# Crystals that contain aluminium compared by Young's modulus, basal-plane Drude plasma energy and basal-plane product of resistivity and mean free path

For 7 crystals that contain aluminium, the table gives Young's modulus, basal-plane Drude plasma energy and basal-plane product of resistivity and mean free path as calculated with PBEsol in VASP 6.6.1. Unlike the other columns, the mean atomic mass comes from the formula, not from the calculations.

| crystal | structure | Young's modulus (GPa) | basal-plane Drude plasma energy (eV) | mean atomic mass (u) | basal-plane product of resistivity and mean free path (×10⁻¹⁶ Ω m²) |
|---|---|---|---|---|---|
| AlCuPt2 | P4/mmm | 246.10 | 3.706 | 120.2 | 23.790 |
| ScAl | CsCl type | 112.43 | 3.485 | 36.0 | 20.025 |
| Zr2AlRu3 | P-3m1 | 243.29 | 3.937 | 85.4 | 19.614 |
| TiNbAl2 | I-4m2 | 175.40 | 3.446 | 48.7 | 15.587 |
| AlPt | R-3m | 167.52 | 6.050 | 111.0 | 13.528 |
| Al3Cu2 | P-3m1 | 130.32 | 6.366 | 41.6 | 12.530 |
| Al2Co | CdI2 type | 155.86 | 5.403 | 37.6 | 9.354 |

AlCuPt2 shows the highest Young's modulus here (246.10 GPa), ScAl the lowest (112.43 GPa). The mean atomic mass and the Young's modulus tend to rise together: a crystal whose mean atomic mass is higher usually has a higher Young's modulus. Compare AlPt with Zr2AlRu3: AlPt has the higher mean atomic mass, 111.0 u against 85.4 u, and still its Young's modulus (167.52 GPa) is lower than that of Zr2AlRu3 (243.29 GPa).